## Computed effective electron mass and band gap, crystals that contain rubidium

Here we list 13 crystals that contain rubidium together with their effective electron mass and band gap. The values are results of PBE calculations that we run in FLEUR. The crystal structures used here are relaxed beforehand with r2SCAN. We take the mean atomic mass from the formula, not from the calculations.

```json
[
  {"crystal": "RbI", "structure": "CsCl type", "mean atomic mass (u)": 106.2, "electron mass (mₑ)": 0.29, "band gap (eV)": 3.435},
  {"crystal": "RbAgSe", "structure": "half-Heusler", "mean atomic mass (u)": 90.8, "electron mass (mₑ)": 0.09, "band gap (eV)": 0.426},
  {"crystal": "Rb2Se", "structure": "antifluorite", "mean atomic mass (u)": 83.3, "electron mass (mₑ)": 0.32, "band gap (eV)": 1.833},
  {"crystal": "RbBr", "structure": "rock salt", "mean atomic mass (u)": 82.7, "electron mass (mₑ)": 0.38, "band gap (eV)": 4.285},
  {"crystal": "Rb2S", "structure": "antifluorite", "mean atomic mass (u)": 67.7, "electron mass (mₑ)": 0.34, "band gap (eV)": 2.012},
  {"crystal": "RbNaSe", "structure": "half-Heusler", "mean atomic mass (u)": 62.5, "electron mass (mₑ)": 0.28, "band gap (eV)": 1.831},
  {"crystal": "RbLiSe", "structure": "half-Heusler", "mean atomic mass (u)": 57.1, "electron mass (mₑ)": 0.31, "band gap (eV)": 2.072},
  {"crystal": "Rb2SnCl6", "structure": "Fm-3m", "mean atomic mass (u)": 55.8, "electron mass (mₑ)": 0.51, "band gap (eV)": 2.562},
  {"crystal": "CsRbH2", "structure": "P4/mmm", "mean atomic mass (u)": 55.1, "electron mass (mₑ)": 0.49, "band gap (eV)": 2.152},
  {"crystal": "Rb3NaH4", "structure": "Pmmm", "mean atomic mass (u)": 35.4, "electron mass (mₑ)": 0.49, "band gap (eV)": 2.383},
  {"crystal": "RbKH2", "structure": "P4/mmm", "mean atomic mass (u)": 31.6, "electron mass (mₑ)": 0.52, "band gap (eV)": 2.843},
  {"crystal": "RbNaH2", "structure": "P4/mmm", "mean atomic mass (u)": 27.6, "electron mass (mₑ)": 0.49, "band gap (eV)": 2.054},
  {"crystal": "RbLiH2", "structure": "P4/mmm", "mean atomic mass (u)": 23.6, "electron mass (mₑ)": 0.59, "band gap (eV)": 1.909}
]
```

At the top of the range for effective electron mass stands RbLiH2 with 0.59 mₑ. At the bottom stands RbAgSe with 0.09 mₑ. The table shows a tendency for effective electron mass to fall where mean atomic mass rises. Compare Rb2Se with RbNaSe: Rb2Se has the higher mean atomic mass, 83.3 u against 62.5 u, while its effective electron mass of 0.32 mₑ is larger than the 0.28 mₑ of RbNaSe. On average, the effective electron mass comes to 0.25 mₑ for the 4 crystals that contain selenium and to 0.46 mₑ for the rest.